Values of electron affinity, minimum direct gap and ionisation energy for films that contain indium

Listed below are 10 films that contain indium with their electron affinity, minimum direct gap and ionisation energy. All values were computed with LDA using CP2K. Before the calculations reported here, each structure was relaxed using PBEsol.

| crystal | crystal structure | film | electron affinity (eV) | minimum direct gap (eV) | ionisation energy (eV) |
|---|---|---|---|---|---|
| Al4InSb5(11-20) | R3m | 4.4 Å | 3.90 | 1.5 | 5.3 |
| InAs(10-10) | wurtzite | 7.4 Å | 4.22 | 0.8 | 5.0 |
| AlInP2(11-20) | P3m1 | 6.0 Å | 4.69 | 1.3 | 5.8 |
| GaInSe2(100) | Pmn2_1 | 9.9 Å | 4.77 | 0.8 | 5.6 |
| Al2Ga2InSb5(11-20) | R3m | 4.4 Å | 3.94 | 1.4 | 5.1 |
| InTe(101) | I4/mcm | 8.1 Å | 4.31 | 0.5 | 4.5 |
| Ga4InSb2As3(010) | Cm | 8.4 Å | 4.05 | 1.0 | 4.9 |
| Al2In2As3P(010) | Cm | 4.1 Å | 3.81 | 1.9 | 5.5 |
| Al3InN4(010) | Cm | 6.4 Å | 4.09 | 1.8 | 5.9 |
| Ga3In2As3P2(010) | Imm2 | 4.1 Å | 3.99 | 1.1 | 5.1 |

The electron affinity ranges from 3.81 eV for Al2In2As3P(010) to 4.77 eV for GaInSe2(100). A larger electron affinity mostly goes with a smaller minimum direct gap in these crystals. The trend does not hold for AlInP2(11-20) relative to InAs(10-10): electron affinity 4.69 eV against 4.22 eV, minimum direct gap 1.3 eV against 0.8 eV. The crystal with the larger electron affinity thus has the larger minimum direct gap. Mean electron affinity: 3.96 eV for the 3 crystals that contain antimony, 4.27 eV for the rest.